# Films that contain lanthanum: surface energy, work function, mean nearest-neighbour distance and density of states near the Fermi level

We calculated the surface energy, work function, mean nearest-neighbour distance and density of states near the Fermi level of 15 films that contain lanthanum with PBE, using the unnamed code. The values are collected below.

| crystal | crystal structure | film | surface energy (J/m²) | work function (eV) | mean nearest-neighbour distance (Å) | DOS within 0.2 eV of the Fermi level (states/eV per atom) |
|---|---|---|---|---|---|---|
| LaSb2(110) | Cmce | 6.7 Å | 0.62 | 3.77 | 3.07 | 0.38 |
| LiLaVO4(100) | P4/nmm | 5.7 Å | 0.80 | 2.70 | 1.98 | 0.20 |
| LaGeSn(100) | I-4m2 | 4.3 Å | 0.62 | 3.51 | 2.85 | 0.65 |
| La2NiS4(100) | I4/mmm | 4.7 Å | 0.38 | 5.21 | 2.50 | 0.65 |
| LaGa2Ni(100) | Cmmm | 6.4 Å | 1.13 | 3.63 | 2.60 | 0.90 |
| LaPd3(111) | Cu3Au type | 12.2 Å | 1.08 | 3.63 | 2.93 | 0.33 |
| LaSiGe(100) | I-4m2 | 8.6 Å | 0.89 | 3.14 | 2.67 | 0.50 |
| LaAs(110) | rock salt | 15.3 Å | 1.10 | 3.37 | 3.03 | 0.26 |
| LaCu2Si2(100) | I4/mmm | 4.2 Å | 1.37 | 3.71 | 2.50 | 0.41 |
| La2AlGa3Ni2(100) | Cmmm | 4.2 Å | 1.18 | 3.42 | 2.53 | 1.12 |
| LaNi2SiSn(100) | I4mm | 4.3 Å | 1.08 | 3.66 | 2.41 | 0.68 |
| LaNiSi(100) | I4_1md | 6.3 Å | 1.31 | 3.46 | 2.54 | 0.85 |
| LaI(11-20) | NiAs type | 8.0 Å | 0.55 | 2.38 | 3.25 | 1.02 |
| LaC2(110) | I4/mmm | 16.8 Å | 0.55 | 2.37 | 1.74 | 0.36 |
| LaIrGe3(100) | I4mm | 4.5 Å | 0.98 | 4.21 | 2.63 | 0.69 |

At the two ends of the surface energy range are LaCu2Si2(100), with 1.37 J/m², and La2NiS4(100), with 0.38 J/m². Knowing the density of states near the Fermi level of a crystal in this table says little about its surface energy. Averaged over the 4 crystals that contain silicon, the surface energy is 1.16 J/m². For the rest it is 0.82 J/m².